## Calculated elastic constant C13, elastic constant C44 and Young's modulus of crystals of space group P3m1

For 8 crystals of space group P3m1, the elastic constant C13, elastic constant C44 and Young's modulus were calculated with PET-OMat-S using UPET, and the results are collected in the following table.

```
crystal       C13 (GPa)  C44 (GPa)  Young's modulus (GPa)
Mg3Cd3TeS5           34         15                  44.65
Zn5CuTe6             22         14                  46.65
Pd2Ir2SiGe          142         72                 124.92
HfTa2SiC2           155         31                 163.88
Mn5Co9              -29        104                 225.14
TiGe3C4              68         66                 241.21
NiIrRu2             163         99                 338.14
HfTiTa2Nb2C6        172        201                 440.76
```

In most cases, a crystal with a higher Young's modulus also has a higher elastic constant C44. Against this trend, Zn5CuTe6 has a higher Young's modulus than Mg3Cd3TeS5 (46.65 GPa and 44.65 GPa), but an elastic constant C44 that is lower, 14 GPa as opposed to 15 GPa.